### Computed electron affinity and ionisation energy for a set of films that contain cadmium

Using GPAW at the RPBE level, we calculated the electron affinity and ionisation energy of 8 films that contain cadmium. The results are tabulated below. Before these calculations, all structures had been relaxed with PBE.

\begin{tabular}{lrrrr}
\hline
crystal & crystal structure & film & electron affinity (eV) & ionisation energy (eV) \\
\hline
CdSb4(001) & P2\_1/c & 13.6 Å & 4.34 & 4.402 \\
Cd2AsCl(11-20) & P3m1 & 6.7 Å & 4.01 & 5.116 \\
MgCd2Te3(11-20) & P3m1 & 7.0 Å & 3.48 & 5.338 \\
ZnCdSe2(11-20) & R3m & 16.8 Å & 4.29 & 5.583 \\
HgCdSe2(11-20) & P3m1 & 4.4 Å & 3.85 & 5.622 \\
ZnCdO2(11-20) & P3m1 & 6.9 Å & 4.68 & 5.653 \\
Zn2CdS3(100) & I-4m2 & 3.9 Å & 3.24 & 5.893 \\
CdF2(111) & fluorite & 15.8 Å & 4.91 & 8.088 \\
\hline
\end{tabular}

CdF2(111) tops the table for electron affinity with 4.91 eV, while Zn2CdS3(100) comes last with 3.24 eV. There is no obvious connection between the electron affinity and the ionisation energy of these crystals.